# Density, mean nearest-neighbour distance, formation energy and density of states near the Fermi level in a set of crystals that contain niobium

Using the unnamed code with r2SCAN, we calculated the density, mean nearest-neighbour distance, formation energy and density of states near the Fermi level for 15 crystals that contain niobium. The table shows what came out.

```
crystal     structure  density (g/cm³)  mean nearest-neighbour distance (Å)  formation energy (eV/atom)  DOS within 0.2 eV of the Fermi level (states/eV per atom)
SrCaNb2O6       Fm-3m              5.2                                 2.18                       −3.03                                                       0.24
ScNbB2         Pmn2_1              5.4                                 2.15                       −0.67                                                       0.55
Nb2GeSn         P-6m2              6.0                                 2.56                        1.03                                                       0.72
ZrNb3Al2C2       P3m1              6.1                                 2.37                       −0.66                                                       0.37
BaSrNb2O6      P4/mmm              6.2                                 2.20                       −3.10                                                       0.26
KNb2BiO6        Fm-3m              6.7                                 2.18                       −2.28                                                       0.37
Nb2CS        P6_3/mmc              6.9                                 2.31                       −0.98                                                       0.43
Ti2NbPbO6      P4/mmm              7.0                                 2.08                       −2.31                                                       0.30
NbVCO            P3m1              7.1                                 2.12                       −1.29                                                       0.31
Zr4NbN5          R-3m              7.4                                 2.27                       −1.78                                                       0.36
Nb3VN4           Pmm2              7.9                                 2.15                       −1.27                                                       0.23
NbPdSi          P-62m              8.3                                 2.51                       −0.65                                                       0.82
Nb7W           I4/mmm              9.8                                 2.83                       −0.01                                                       1.23
ZrHf2NbN4      P4/mmm             10.8                                 2.23                       −1.71                                                       0.34
Hf5NbC3          P31m             11.8                                 2.24                       −0.73                                                       0.73
```

Crystals with a higher formation energy mostly have a higher density of states near the Fermi level as well. The tendency does not hold everywhere. Compare Nb3VN4 and KNb2BiO6: the formation energy is −1.27 eV/atom for Nb3VN4 and −2.28 eV/atom for KNb2BiO6, while the density of states near the Fermi level is 0.23 states/eV per atom for Nb3VN4 and 0.37 states/eV per atom for KNb2BiO6, so the density of states near the Fermi level of Nb3VN4 is lower. Averaged over the 5 crystals that contain oxygen, the formation energy is −2.40 eV/atom. For the rest it is −0.74 eV/atom.